The density, mean nearest-neighbour distance and density of states near the Fermi level of 8 crystals that contain sulfur appear in the table that follows. They come from calculations with LDA, carried out in Quantum ESPRESSO.

| crystal | density (g/cm³) | mean nearest-neighbour distance (Å) | DOS within 0.2 eV of the Fermi level (states/eV per atom) |
|---|---|---|---|
| HfGeS (P4/nmm) | 9.5 | 2.60 | 0.15 |
| PdTeS (P3m1) | 7.6 | 2.52 | 0.42 |
| TaWTeS3 (P3m1) | 8.6 | 2.48 | 0.53 |
| Pt2TeSeS2 (P3m1) | 9.4 | 2.49 | 0.58 |
| V2CoSe2S2 (Cm) | 6.3 | 2.29 | 0.66 |
| TaS2 (R3m) | 7.5 | 2.44 | 0.73 |
| NbS (rock salt) | 6.8 | 2.48 | 0.86 |
| NiS (zinc blende) | 5.1 | 2.13 | 0.91 |

As a general tendency, where the density of states near the Fermi level is higher, the mean nearest-neighbour distance is smaller. Compare NbS with V2CoSe2S2: NbS has the higher density of states near the Fermi level, 0.86 states/eV per atom as against 0.66 states/eV per atom, and yet its mean nearest-neighbour distance (2.48 Å) is larger than that of V2CoSe2S2 (2.29 Å). The highest density of states near the Fermi level in the table belongs to NiS, at 0.91 states/eV per atom, and the lowest to HfGeS, at 0.15 states/eV per atom.